Calculated maximum zone-centre phonon frequency without LO shift, refractive index and volume per atom for 6 crystals that contain zinc follow. Method: r2SCAN, program: unnamed code.

| crystal | structure | max. phonon at Γ, no LO shift (cm⁻¹) | long-wavelength refractive index | volume per atom (Å³) |
|---|---|---|---|---|
| ZnTe | P6_3mc | 200.39 | 2.790 | 28.6 |
| ZnSe | zinc blende | 204.35 | 2.531 | 22.7 |
| Zn4BeSe5 | I-4 | 455.92 | 2.496 | 21.5 |
| LiZnPS4 | I-4 | 547.99 | 2.128 | 21.4 |
| HfZn2SnO6 | R3 | 659.86 | 2.075 | 11.4 |
| Ca2ZnWO6 | I4/m | 859.65 | 2.120 | 11.7 |

No crystal changes place when the sort key is switched from volume per atom to refractive index. ZnTe has the largest volume per atom, 28.6 Å³. HfZn2SnO6 has the smallest, 11.4 Å³.